## Summary of effective hole mass, mean nearest-neighbour distance and band gap in crystals that contain aluminium

Using the unnamed code with r2SCAN+D3(BJ), we computed effective hole mass, mean nearest-neighbour distance and band gap for 11 crystals that contain aluminium. The values follow. Only the mean atomic mass is not a calculated quantity, as it is set by the formula.

| crystal | hole mass (mₑ) | mean nearest-neighbour distance (Å) | mean atomic mass (u) | band gap (eV) |
|---|---|---|---|---|
| AlGa3Te10 (P1) | 0.31 | 2.66 | 108.0 | 0.7 |
| YScAlN3 (P3m1) | 0.43 | 2.21 | 33.8 | 0.7 |
| AlGaTe2 (P3m1) | 0.39 | 2.57 | 88.0 | 0.9 |
| AlGa2In3N6 (Cm) | 0.37 | 1.98 | 49.6 | 1.1 |
| AlGa2In3P6 (Cm) | 0.29 | 2.40 | 58.1 | 1.6 |
| Al2GaAs2P (Cm) | 0.26 | 2.39 | 50.8 | 1.7 |
| Al7As6P (R3) | 0.29 | 2.42 | 47.8 | 1.8 |
| Y3AlN4 (Pm) | 0.80 | 2.08 | 43.7 | 2.2 |
| Zn2AlAgS4 (I-42m) | 0.70 | 2.30 | 49.2 | 2.5 |
| ZnAl2SiO6 (I4/m) | 1.71 | 1.78 | 24.3 | 2.6 |
| LaLuAl2O6 (P-3m1) | 2.08 | 1.93 | 46.4 | 4.0 |

- With 2.66 Å, AlGa3Te10 tops the table in mean nearest-neighbour distance. At the bottom is ZnAl2SiO6, with 1.78 Å.
- Where the mean nearest-neighbour distance is larger, the mean atomic mass is usually higher too.
- One case against the tendency is YScAlN3 versus AlGa2In3N6: mean nearest-neighbour distance 2.21 Å against 1.98 Å, but mean atomic mass 33.8 u against 49.6 u, so the mean atomic mass of YScAlN3 is lower.